The numbers in this table are calculated, not measured: minimum direct gaps for 10 crystals that contain nitrogen, from HSE06@PBE runs in GPAW 26.7.0. All geometries had been relaxed with PBEsol before this step. The column for mean atomic mass is just taken from the formula, no calculation involved.

```
crystal           mean atomic mass (u)  minimum direct gap (eV)
GaInC3N6 (R3c)                      28                    3.177
P3N5 (Imm2)                         20                    4.791
YAl2GaN4 (P-42m)                    34                    3.790
ZrSi2N4 (Pm)                        29                    3.392
B2PN (P3m1)                         17                    1.803
Al2BN3 (P6_3mc)                     18                    5.942
GaB3P2N2 (P3m1)                     24                    1.478
BaHfN2 (R3m)                        86                    3.360
AlBAsN (R3m)                        32                    1.400
Sr2BIN2 (R-3m)                      57                    4.098
```

Mean atomic mass and minimum direct gap look unrelated in this set, at least as far as we can tell from the table. Of all crystals in the table, Al2BN3 has the largest minimum direct gap (5.942 eV) and AlBAsN the smallest minimum direct gap (1.400 eV). These results don't settle whether each crystal can be made. Some of them exist only on paper.